Calculated minimum optical phonon frequency, maximum zone-centre phonon frequency without LO shift, formation energy and effective hole mass for 7 crystals that contain phosphorus are tabulated here. Method: r2SCAN, program: unnamed code.

| crystal | structure | min. optical phonon at Γ (cm⁻¹) | max. phonon at Γ, no LO shift (cm⁻¹) | formation energy (eV/atom) | hole mass (mₑ) |
|---|---|---|---|---|---|
| Al5InP6 | Pmm2 | 71.4 | 460 | -0.679 | 0.46 |
| AlGaInP3 | P3m1 | 61.1 | 441 | -0.518 | 0.27 |
| Cu3P | ReO3 type | -107.7 | 440 | 0.262 | 0.75 |
| Al5SbAs3P | R3m | 48.0 | 436 | -0.544 | 0.29 |
| Al2AsP | R3m | 96.5 | 422 | -0.683 | 0.31 |
| Ca4BiPO | I4mm | 82.3 | 378 | -1.812 | 0.33 |
| Ga2In3P5 | Imm2 | 62.2 | 366 | -0.417 | 0.20 |

Cu3P has the highest formation energy (0.262 eV/atom), Ca4BiPO the lowest (-1.812 eV/atom). In most cases a higher formation energy comes with a lower minimum optical phonon frequency. Not every pair follows this. For Ga2In3P5 the formation energy is -0.417 eV/atom, for Al5SbAs3P it is -0.544 eV/atom, yet the minimum optical phonon frequency of Ga2In3P5, at 62.2 cm⁻¹, is higher than the 48.0 cm⁻¹ of Al5SbAs3P.

Imaginary frequencies appear in the table as negative values, and their presence means the structure is not stable in this form. These calculations do not show whether all of these crystals can be made, and some exist only on paper.